**Point defects in crystals that contain gallium compared by defect formation energy and gap between filled and empty levels**

The table below lists the defect formation energy and gap between filled and empty levels of 7 point defects in crystals that contain gallium, calculated with PBE in CP2K 2026.2.

| crystal | crystal structure | defect | defect formation energy (eV) | gap between filled and empty levels (eV) |
|---|---|---|---|---|
| AlGaIn2O6 | R3 | Ga vacancy, cell of 39 atoms | 8.63 | 0.08 |
| GaIn3Sb2As2 | P-4m2 | In vacancy (next to 4 As), cell of 31 atoms | 2.71 | 0.00 |
| GaP | R-3m | P-on-Ga antisite, +0.75% biaxial strain in the (0001) plane, cell of 28 atoms | 1.58 | 0.07 |
| Sc2GaInO6 | P-3m1 | Ga interstitial, cell of 31 atoms | 1.40 | 0.00 |
| Al2GaAs2P | P3m1 | P-on-As antisite (next to 4 Al), cell of 24 atoms | -0.29 | 1.24 |
| GaInCu2S4 | I-4 | Ga-on-In antisite, cell of 32 atoms | -0.31 | 0.19 |
| Ga2In3As2P3 | R3m | Ga-on-In antisite (next to 3 As and 1 P), cell of 30 atoms | -0.43 | 0.00 |

There is no evident trend linking defect formation energy to gap between filled and empty levels in the data below. Each defect is neutral, and its energy is given for atoms exchanged with the pure elements.